The table below lists the density and mean nearest-neighbour distance of 8 elemental crystals, calculated at the r2SCAN+D3(BJ) level with VASP.

| crystal | density (g/cm³) | mean nearest-neighbour distance (Å) |
|---|---|---|
| S (Pnnm) | 2.1 | 2.05 |
| Al (bcc) | 2.8 | 2.74 |
| C (diamond) | 3.5 | 1.54 |
| Se (P3_121) | 4.9 | 2.38 |
| Se (Pbam) | 5.3 | 2.33 |
| Se (C2/m) | 5.9 | 2.64 |
| As (bcc) | 6.8 | 2.87 |
| Sb (fcc) | 7.6 | 3.35 |

Across the table, the mean nearest-neighbour distance generally follows the density: where the density is higher, the mean nearest-neighbour distance is usually larger too. Not all pairs follow the trend. For Se (Pbam), the density is higher than for Al (5.3 g/cm³ against 2.8 g/cm³), while the mean nearest-neighbour distance of Se (Pbam) (2.33 Å) is smaller than that of Al (2.74 Å). Among the crystals in the table, Sb has the largest mean nearest-neighbour distance (3.35 Å), whereas C has the smallest (1.54 Å).